Formation energy and volume per atom of crystals that contain sulfur

Here are 14 crystals that contain sulfur. The columns show formation energy and volume per atom. These are calculated values. The method is PET-OMAD-S, and the program is UPET.

\begin{tabular}{lrrr}
\hline
crystal & structure & formation energy (eV/atom) & volume per atom (Å³) \\
\hline
Zr2CS & P6\_3/mmc & -1.503 & 15.02 \\
Ti3P2S3 & P-62m & -1.006 & 16.17 \\
Ga4Cu2P2SeS3 & C2 & -0.513 & 19.38 \\
Sc2GeS4 & Cccm & -1.410 & 19.95 \\
Ag5PS4Cl2 & Amm2 & -0.287 & 20.55 \\
ScCuTeS & Pmm2 & -0.982 & 20.73 \\
Li3PSe2S2 & P-42m & -0.844 & 20.73 \\
Zn3Se2S & P3m1 & -0.715 & 21.28 \\
CdPbS2 & Cm & -0.536 & 22.57 \\
SnS2 & Fd-3m & -0.437 & 22.91 \\
Ge6Te3Se2S & C2/m & -0.156 & 23.14 \\
SnSb2Te2S2 & R-3m & -0.131 & 26.14 \\
Cd4TeSeS2 & I-42m & -0.531 & 27.74 \\
Sn4Pb4Te3SeS4 & I4/mmm & -0.384 & 28.09 \\
\hline
\end{tabular}

Among these crystals, Sn4Pb4Te3SeS4 has the largest volume per atom. Zr2CS has the smallest one. The volume per atom tends to follow the formation energy. Crystals whose formation energy is higher mostly have a volume per atom that is larger.

Ag5PS4Cl2 and CdPbS2 break this trend. Ag5PS4Cl2 has the higher formation energy of the two, −0.287 eV/atom against −0.536 eV/atom. Yet its volume per atom is smaller: 20.55 Å³ against 22.57 Å³. Consider the crystals that contain tellurium. There are 5 of them. On average their volume per atom is 25.17 Å³, against 19.84 Å³ for the others.